The following table contains the elastic constant C33, maximum zone-centre phonon frequency without LO shift, entropy at 298 K and mean nearest-neighbour distance of 16 crystals of space group R3m. These values were obtained by calculation with PET-OMAD-S, run in UPET.

```
crystal    C33 (GPa)  max. phonon at Γ, no LO shift (cm⁻¹)  entropy at 298 K (J/(K·mol of atoms))  mean nearest-neighbour distance (Å)
AlBPN          386.2                                 834.8                                     11                               1.7646
CdGeN2         306.8                                 833.4                                     23                               1.9221
MgGeN2         293.2                                 810.8                                     15                               1.8772
ZnGeN2         308.2                                 761.7                                     18                               1.8726
InAlN2         335.9                                 711.6                                     17                               1.9535
GaBP2          254.4                                 708.5                                     19                               2.0653
ZnCdO2         211.3                                 537.8                                     26                               2.0138
BaTiO3         235.7                                 512.5                                     22                               2.0522
Al4AsP3        150.6                                 449.6                                     23                               2.3772
Al4SbAs2P      129.9                                 416.7                                     28                               2.4516
K4ZnAsP         40.8                                 396.6                                     44                               2.8432
Ga4SbAs2P      128.1                                 347.7                                     33                               2.4408
In4SbAs2P       97.2                                 303.5                                     39                               2.6277
MgTe            58.7                                 264.3                                     39                               2.7861
MgCdTe2         59.0                                 245.5                                     43                               2.7970
Cd2TeSe         73.3                                 173.4                                     45                               2.6792
```

The elastic constant C33 and the entropy at 298 K generally moved in opposite directions: a higher elastic constant C33 mostly went with a lower entropy at 298 K. Compared with GaBP2, CdGeN2 had a higher elastic constant C33, 306.8 GPa against 254.4 GPa, and yet a higher entropy at 298 K, 23 J/(K·mol of atoms) against 19 J/(K·mol of atoms), contrary to the tendency. The tendency was likewise broken by ZnGeN2 relative to MgGeN2. With 308.2 GPa, the elastic constant C33 of ZnGeN2 was higher than the 293.2 GPa of MgGeN2, whereas the entropy at 298 K of ZnGeN2 was higher, at 18 J/(K·mol of atoms) compared with 15 J/(K·mol of atoms). The entropy at 298 K increased steadily along the series Al4SbAs2P 28 J/(K·mol of atoms), Ga4SbAs2P 33 J/(K·mol of atoms), In4SbAs2P 39 J/(K·mol of atoms), in which a single element was replaced by the one below it in the same group. A mean entropy at 298 K of 42 J/(K·mol of atoms) was found for the 3 crystals that contain tellurium, against 24 J/(K·mol of atoms) for the rest.